This table gives the bulk modulus, density and shear modulus for 10 elemental crystals. The values come from calculations with PBE+rVV10L, done in VASP.

| crystal | bulk modulus (GPa) | density (g/cm³) | shear modulus (GPa) |
|---|---|---|---|
| Co (fcc) | 221 | 9.1 | 107 |
| Fe (fcc) | 217 | 8.9 | 147 |
| Rh (fcc) | 270 | 12.3 | 161 |
| Se (P3_221) | 21 | 5.1 | 14 |
| Sn (fcc) | 50 | 7.2 | 6 |
| Te (P3_221) | 30 | 6.3 | 20 |
| Pt (fcc) | 262 | 21.0 | 59 |
| Ge (Pm-3m) | 72 | 6.1 | 24 |
| Bi (Pm-3m) | 50 | 10.1 | 17 |
| Ag (fcc) | 102 | 10.3 | 31 |

The density is highest for Pt, with 21.0 g/cm³. It is lowest for Se, with 5.1 g/cm³. Crystals with a higher density mostly have a higher bulk modulus as well. There are exceptions. Bi and Fe go against this tendency. The density of Bi is higher, 10.1 g/cm³ against 8.9 g/cm³. Yet its bulk modulus is lower, 50 GPa against 217 GPa.